## Electron affinity and layer spacing of sheets that contain bismuth

For 8 sheets that contain bismuth I computed the electron affinity and layer spacing using r2SCAN+D3(BJ) as implemented in GPAW. The values are collected below.

```
crystal,form,electron affinity (eV),layer spacing (Å)
Bi2S3,"parallel, S over Bi",5.22,9.51
Bi2Se3,2 layers,5.00,9.81
Bi2TeSe2,2 layers,4.73,9.96
BiSbTeSe2,2 layers,4.67,9.91
BiClO,2 layers,4.65,7.49
Bi2Te2S,"parallel, Te over S",4.48,10.18
SrBiS2F,2 layers,4.38,14.00
Bi2Te3,2 layers,4.36,10.49
```

There is a tendency for the layer spacing to be smaller in crystals whose electron affinity is larger, but it does not hold for every pair. An exception I find is Bi2Se3, whose electron affinity (5.00 eV) is larger than that of BiClO (4.65 eV) while its layer spacing (9.81 Å) is larger than that of BiClO (7.49 Å).

SrBiS2F and Bi2Te3 have nearly the same electron affinity (4.38 eV and 4.36 eV), but clearly different values of layer spacing: 14.00 Å and 10.49 Å. The 4 crystals that contain tellurium have a mean electron affinity of 4.56 eV, the others one of 4.81 eV.